## Chlorine-doped crystals that contain selenium: change in volume per atom, substitution energy and distance to the site's neighbours

For 7 chlorine-doped crystals that contain selenium I calculated the change in volume per atom, substitution energy and distance to the site's neighbours with rev-vdW-DF2, running the calculations in VASP. The table lists the results.

```
crystal,crystal structure,defect,change in volume (%),substitution energy (eV),mean distance to neighbours (Å)
WMoTe3Se,P-3m1,"Cl-doped, cell of 36 atoms",-1.08,0.2,2.498
InSe,P-6m2,"Cl-doped, cell of 32 atoms",0.37,0.2,2.758
Ga2SeS,R3m,"Cl-doped, cell of 32 atoms",0.66,0.9,2.634
SnBiSbSe4,R3m,"Cl-doped, cell of 28 atoms",0.50,-0.2,3.109
ZrHf2Se3S3,P3m1,"Cl-doped, cell of 36 atoms",-0.12,0.0,2.677
GeSb2Se4,R3m,"Cl-doped, cell of 28 atoms",0.70,-0.1,2.881
HgSe,P3_221,"Cl-doped, cell of 24 atoms",-0.11,-0.2,2.709
```

Most crystals with a larger distance to the site's neighbours come out with a lower substitution energy. Cl-doped InSe has a larger distance to the site's neighbours than Cl-doped ZrHf2Se3S3 (2.758 Å against 2.677 Å), yet its substitution energy is higher (0.2 eV against 0.0 eV). These are neutral defects. Any atom added or removed is taken from or given to the pure element.